## Films that contain cadmium: ionisation energy and band gap

Below, ionisation energy and band gap for 17 films that contain cadmium. All of it was calculated in GPAW at the HSE06@PBE level. The crystal structures were relaxed beforehand with r2SCAN, a different method from the one used here.

| crystal | crystal structure | film | ionisation energy (eV) | band gap (eV) |
|---|---|---|---|---|
| CdF2(111) | fluorite | 9.3 Å | 9.9 | 5.25 |
| CdHClO(11-20) | P6_3mc | 9.1 Å | 8.2 | 4.40 |
| MgCdSeS(11-20) | P3m1 | 6.3 Å | 6.8 | 3.31 |
| CdS(11-20) | wurtzite | 6.2 Å | 6.7 | 2.91 |
| Zn2CdSeS2(100) | I-4m2 | 9.9 Å | 6.5 | 2.71 |
| Cd3Se2S(100) | Imm2 | 8.6 Å | 6.4 | 2.26 |
| Cd3SeS2(010) | Imm2 | 18.8 Å | 6.4 | 1.92 |
| Cd3TeSe2(110) | Cmc2_1 | 4.3 Å | 6.3 | 2.92 |
| Cd6TeS5(100) | C2 | 12.6 Å | 6.3 | 2.05 |
| Cd3TeSeS(100) | Imm2 | 8.7 Å | 5.9 | 1.88 |
| Mg3ZnCd2Te6(010) | Cm | 6.8 Å | 5.9 | 2.61 |
| MgCdS2(11-20) | R-3m | 11.4 Å | 5.8 | 1.82 |
| CdPbSe2(10-10) | P6_3mc | 3.7 Å | 5.5 | 1.88 |
| CdPbTeS(11-20) | R3m | 8.4 Å | 5.3 | 1.79 |
| BeCdSn2P4(100) | I-4 | 11.3 Å | 5.2 | 1.49 |
| BaCd2As2(10-11) | P-3m1 | 6.9 Å | 4.5 | 1.07 |
| BaCdSbF(100) | P4/nmm | 6.8 Å | 3.5 | 0.92 |

The highest ionisation energy belongs to CdF2(111), at 9.9 eV, and the lowest ionisation energy to BaCdSbF(100), at 3.5 eV. Crystals with a larger band gap tend to have a higher ionisation energy as well, though not in every case. Take Mg3ZnCd2Te6(010) and Cd3SeS2(010): the band gap is larger for Mg3ZnCd2Te6(010) (2.61 eV against 1.92 eV), but the ionisation energy is lower (5.9 eV against 6.4 eV).